### Calculated substitution energy, maximum gap near the Fermi level and distance to the site's neighbours for sodium-doped crystals

Here you find 7 sodium-doped crystals, each with its substitution energy, maximum gap near the Fermi level and distance to the site's neighbours. These numbers come from r2SCAN+D3(BJ)-ATM calculations run in the unnamed plane-wave code.

| crystal | crystal structure | defect | substitution energy (eV) | max. gap near the Fermi level (eV) | mean distance to neighbours (Å) |
|---|---|---|---|---|---|
| LiZrAlPd | F-43m | Na-doped, cell of 32 atoms | 1.5 | 0.891 | 2.80 |
| MgO2 | Pa-3 | Na-doped, cell of 48 atoms | 4.4 | 4.498 | 2.25 |
| SrSiO3 | cubic perovskite | Na-doped, cell of 40 atoms | 4.4 | 4.042 | 2.56 |
| CaGa2O4 | spinel | Na-doped, cell of 28 atoms | 4.8 | 3.281 | 2.16 |
| CaAl2O4 | P2_1/m | Na-doped, cell of 28 atoms | 5.2 | 6.073 | 2.47 |
| Sr3V2O8 | R-3m | Na-doped, cell of 26 atoms | 5.7 | 3.707 | 2.72 |
| AlN | wurtzite | Na-doped, cell of 48 atoms | 7.6 | 3.850 | 2.19 |

The largest maximum gap near the Fermi level in the table belongs to Na-doped CaAl2O4, with 6.073 eV, and the smallest to Na-doped LiZrAlPd, with 0.891 eV. In this table, the distance to the site's neighbours and the maximum gap near the Fermi level show no clear relation.

All defects here are neutral. Their energies refer to atoms exchanged with the pure elements.